Below are LDA values of mean nearest-neighbour distance, work function and surface energy for 16 films that contain nickel, all calculated with CP2K.

| crystal | crystal structure | film | mean nearest-neighbour distance (Å) | work function (eV) | surface energy (J/m²) |
|---|---|---|---|---|---|
| La2Ni2I(11-20) | P-6m2 | 4.1 Å | 2.63 | 3.26 | 1.1 |
| LaNi2Ge2(100) | I4/mmm | 4.2 Å | 2.39 | 3.97 | 1.5 |
| NiTe(11-20) | NiAs type | 4.0 Å | 2.49 | 4.41 | 0.6 |
| Al2Ni(100) | C2/m | 12.8 Å | 2.44 | 4.47 | 1.3 |
| NiSi2(111) | fluorite | 9.4 Å | 2.28 | 4.55 | 1.3 |
| Ni3Sn2Sb2(001) | C2/m | 10.2 Å | 2.51 | 4.59 | 0.9 |
| Al2GaNi2(11-20) | P3m1 | 4.0 Å | 2.38 | 4.68 | 1.9 |
| TlNi2S2(100) | I4/mmm | 3.7 Å | 2.26 | 4.76 | 0.6 |
| TiNiSi4(11-20) | R-3m | 9.1 Å | 2.30 | 4.78 | 1.8 |
| Al2NiCu(110) | P4/mmm | 6.2 Å | 2.43 | 4.79 | 1.6 |
| Ni2SiGe(010) | P2_1/m | 8.4 Å | 2.24 | 4.80 | 2.1 |
| NiTeSe(11-20) | P3m1 | 9.3 Å | 2.35 | 4.95 | 0.9 |
| CoNi2Si6(100) | Immm | 5.6 Å | 2.28 | 5.07 | 1.9 |
| ZnNi2Cu(110) | Heusler | 8.0 Å | 2.39 | 5.10 | 2.2 |
| NiS(11-20) | R3m | 9.4 Å | 2.16 | 5.27 | 1.1 |
| NiB(001) | Cmcm | 10.4 Å | 1.91 | 5.43 | 3.1 |

The work function is usually smaller where the mean nearest-neighbour distance is larger. Compared with TlNi2S2(100), ZnNi2Cu(110) has a larger mean nearest-neighbour distance (2.39 Å versus 2.26 Å) and yet a larger work function (5.10 eV versus 4.76 eV). Al2NiCu(110) and NiSi2(111) likewise deviate from the trend. With 2.43 Å, the mean nearest-neighbour distance of Al2NiCu(110) is larger than the 2.28 Å of NiSi2(111), but the work function of Al2NiCu(110) is larger: 4.79 eV against 4.55 eV. NiB(001) sits at the bottom of the mean nearest-neighbour distance range with 1.91 Å, and La2Ni2I(11-20) at the top with 2.63 Å.